# Outward shift of the neighbours and defect formation energy for point defects in crystals that contain tin

For 7 point defects in crystals that contain tin we ran PBEsol calculations in GPAW. The table shows the resulting outward shift of the neighbours and defect formation energy.

```
crystal	crystal structure	defect	mean outward shift of neighbours (Å)	defect formation energy (eV)
Cu2ZnSnS4	I-4	S-on-Sn antisite, cell of 32 atoms	-0.014	2.9
Si5GeSn2	P-42m	Si vacancy (next to 1 Ge, 1 Si and 2 Sn), cell of 31 atoms	-0.242	2.0
SiGe4Sn	Cm	Ge-on-Sn antisite (next to 2 Ge and 2 Si), cell of 36 atoms	-0.127	-0.1
Si5Sn	I-4m2	Si-on-Sn antisite, cell of 30 atoms	-0.172	0.1
Si6Ge7Sn	R3	Si vacancy (site 1 of 2), cell of 27 atoms	-0.342	2.5
Ge7Sn	P3m1	Ge vacancy (site 1 of 7), cell of 31 atoms	-0.322	2.2
Si3Ge3Sn2	P3m1	Si-on-Ge antisite (next to 4 Sn), cell of 32 atoms	-0.030	0.1
```

In this table there is no clear relation between outward shift of the neighbours and defect formation energy. The defect formation energy ranges from −0.1 eV for the Ge-on-Sn antisite in SiGe4Sn up to 2.9 eV for the S-on-Sn antisite in Cu2ZnSnS4. The defects are neutral, and their energies are for atoms exchanged with the pure elements.